A table of calculated Debye temperature, elastic constant C33 and Young's modulus for crystals that contain hafnium

The table lists the Debye temperature, elastic constant C33 and Young's modulus of 7 crystals that contain hafnium, calculated with SevenNet-0 in SevenNet.

| crystal | structure | elastic Debye temperature (K) | C33 (GPa) | Young's modulus (GPa) |
|---|---|---|---|---|
| HfFePb | P-62m | 181.8 | 140 | 73.3 |
| HfTaC | R3m | 281.5 | 308 | 160.3 |
| Ba2Hf2SO5 | I4/mmm | 425.7 | 252 | 202.9 |
| Zr3HfN4 | P4/mmm | 492.8 | 469 | 266.4 |
| Hf4TiCN4 | R3m | 442.6 | 370 | 284.9 |
| ZrHfTi2N4 | P4mm | 577.2 | 437 | 313.2 |
| HfTaC2 | P-3m1 | 454.1 | 609 | 330.8 |

Across the table, the elastic constant C33 and the Young's modulus mostly increased together. The comparison of HfTaC with Ba2Hf2SO5 ran counter to this: an elastic constant C33 of 308 GPa against 252 GPa came with a Young's modulus of 160.3 GPa against 202.9 GPa, so the Young's modulus of HfTaC was lower. Calculations of this kind did not establish whether all of these crystals can be made, and some exist only on paper.